Calculated minimum optical phonon frequency, shear modulus and longitudinal speed of sound for crystals of space group C2/m

We calculated the minimum optical phonon frequency, shear modulus and longitudinal speed of sound of 11 crystals of space group C2/m with MACE-MPA-0, using MACE. The results are collected in the table.

| crystal | min. optical phonon at Γ (cm⁻¹) | shear modulus (GPa) | longitudinal speed of sound (km/s) |
|---|---|---|---|
| Mg2ZnHg3O6 | 77 | 27.8 | 4.0 |
| Y2ScAg3O6 | 39 | 31.2 | 5.1 |
| Al4CoCu | 99 | 40.0 | 6.1 |
| NiCu6 | 105 | 51.5 | 4.8 |
| CoPd5 | 74 | 55.8 | 4.6 |
| Na2CrInO4 | 146 | 62.5 | 6.1 |
| MnCoGe2 | 77 | 68.8 | 4.9 |
| Hf2Ta3O10 | 65 | 81.7 | 6.0 |
| Ge3PbO8 | 90 | 94.9 | 6.5 |
| Zr2NbAl9 | 135 | 98.5 | 7.7 |
| Ti6C5 | 235 | 160.6 | 9.7 |

At the top of the range for shear modulus was Ti6C5 with 160.6 GPa. At the bottom was Mg2ZnHg3O6 with 27.8 GPa. Crystals with a higher shear modulus mostly had a higher longitudinal speed of sound as well, though not in every case. Comparing MnCoGe2 with Al4CoCu gave an exception. MnCoGe2 had a higher shear modulus, 68.8 GPa against 40.0 GPa, and still a longitudinal speed of sound that was lower, 4.9 km/s against 6.1 km/s.